This memo reports the density of states near the Fermi level, work function, mean nearest-neighbour distance and surface energy of 11 films with (11-20) faces. All values were calculated with PBEsol using SIESTA.

\begin{tabular}{lrrrrrr}
\hline
crystal & crystal structure & film & DOS within 0.2 eV of the Fermi level (states/eV per atom) & work function (eV) & mean nearest-neighbour distance (Å) & surface energy (J/m²) \\
\hline
BaSi2(11-20) & CdI2 type & 8.2 Å & 0.383 & 2.92 & 2.7425 & 0.64 \\
HfWN2(11-20) & P-6m2 & 3.7 Å & 0.524 & 2.97 & 2.0419 & 1.67 \\
NbP(11-20) & WC type & 6.6 Å & 0.633 & 3.86 & 2.4693 & 2.67 \\
ZnCu(11-20) & R-3m & 7.8 Å & 0.281 & 3.87 & 2.4978 & 1.93 \\
FeCoNi(11-20) & P3m1 & 3.7 Å & 1.336 & 3.96 & 2.3221 & 3.11 \\
Al3Ni(11-20) & R-3m & 5.7 Å & 0.528 & 4.09 & 2.4710 & 1.55 \\
Ag(11-20) & R-3m & 7.1 Å & 0.254 & 4.16 & 2.8185 & 1.31 \\
Sb(11-20) & R-3m & 8.7 Å & 0.209 & 4.27 & 2.8844 & 0.49 \\
Al3NiCu(11-20) & P3m1 & 4.1 Å & 0.477 & 4.46 & 2.4348 & 1.74 \\
PtRh(11-20) & R-3m & 5.4 Å & 2.027 & 4.97 & 2.6061 & 2.80 \\
TlAuP2(11-20) & R3m & 4.0 Å & 0.504 & 5.14 & 2.3911 & 0.48 \\
\hline
\end{tabular}

The surface energy ranges from 0.48 J/m² for TlAuP2(11-20) to 3.11 J/m² for FeCoNi(11-20). A tendency is apparent: where the density of states near the Fermi level is higher, the surface energy is usually higher as well. One exception is Al3Ni(11-20), compared with ZnCu(11-20). Although the density of states near the Fermi level of Al3Ni(11-20) is higher (0.528 states/eV per atom against 0.281 states/eV per atom), its surface energy (1.55 J/m²) is lower than that of ZnCu(11-20) (1.93 J/m²).